# Calculated elastic constant C33 and transverse speed of sound for crystals that contain gallium

Calculated data: elastic constant C33 and transverse speed of sound of 14 crystals that contain gallium. Method: PET-MAD-S 1.6. Program: UPET.

```
crystal      structure  C33 (GPa)  transverse speed of sound (km/s)
GaN           wurtzite        378                              4.23
AlGaIn4N6         P3m1        297                              3.26
GaBiN2          P4/mmm        273                              3.01
Ga2BP3            P3m1        239                              4.16
Ga2InP3           P3m1        153                              3.09
Al3GaSb2As2       P3m1        128                              2.75
Al2GaInSe6          R3        125                              2.33
Ga7Sb6As           R3m        106                              2.37
Al3Ga2InSb6       P31m        102                              2.35
LiGaPdH6         P-31c         98                              2.67
Ga2InAs3         I-4m2         94                              2.54
GaCuSe2          I-42d         86                              2.25
GaIn6Sb7           R3m         84                              1.97
Ga3AgAs2Te2      P-4m2         83                              2.09
```

There is a tendency here. Crystals with a higher elastic constant C33 usually have a higher transverse speed of sound. Al2GaInSe6 goes against this: its elastic constant C33 is higher than that of LiGaPdH6 (125 GPa against 98 GPa), yet its transverse speed of sound is lower (2.33 km/s against 2.67 km/s).